**Calculated density and volume per atom of crystals of space group Pnma that contain selenium**

For 8 crystals of space group Pnma that contain selenium, the density and volume per atom given here were calculated with SevenNet-l3i5, using SevenNet 0.13.0. The column giving the mean atomic mass follows from the formula and therefore carries no computational uncertainty.

| crystal | mean atomic mass (u) | density (g/cm³) | volume per atom (Å³) |
|---|---|---|---|
| VSeO5 | 30.0 | 3.374 | 14.76 |
| SnSeO5 | 39.7 | 3.887 | 16.95 |
| HfSeO5 | 48.2 | 4.552 | 17.59 |
| TiSe | 63.4 | 5.949 | 17.70 |
| Sc2Se3 | 65.4 | 5.075 | 21.39 |
| CuSbSe2 | 85.8 | 5.798 | 24.57 |
| TlAgSe | 130.4 | 8.467 | 25.57 |
| La2Se2O | 90.4 | 5.851 | 25.64 |

In general, a larger volume per atom goes together with a higher mean atomic mass in this set, although the relation is not strict. The tendency does not hold for La2Se2O and TlAgSe. With a volume per atom of 25.64 Å³, La2Se2O exceeds TlAgSe (25.57 Å³) in this respect, but its mean atomic mass of 90.4 u is lower than that of TlAgSe, which is 130.4 u. Among the crystals listed, La2Se2O has the largest volume per atom, at 25.64 Å³, and VSeO5 the smallest, at 14.76 Å³.